Calculated values (MACE-MPA-0, MACE 0.3.16) of the elastic constant C33 and bulk modulus are tabulated for 8 crystals of space group P4mm.

| crystal | C33 (GPa) | bulk modulus (GPa) |
|---|---|---|
| TiMoCN | 494 | 293.4 |
| TaNbRu3W | 336 | 204.6 |
| VIrRuGe | 327 | 231.9 |
| Mn2Fe3CoNi4 | 250 | 130.7 |
| YSc2InN4 | 249 | 168.7 |
| BaCaHf2O6 | 223 | 141.8 |
| NiCu2Ag | 147 | 124.9 |
| SrZrRu2Si2 | 102 | 93.0 |

The bulk modulus of TiMoCN, 293.4 GPa, is the highest bulk modulus in the table. At the other end stands SrZrRu2Si2 with 93.0 GPa. Where the elastic constant C33 is higher, the bulk modulus is mostly higher too. TaNbRu3W and VIrRuGe run against this. TaNbRu3W has the higher elastic constant C33 (336 GPa against 327 GPa), but its bulk modulus, 204.6 GPa, is lower than the 231.9 GPa of VIrRuGe.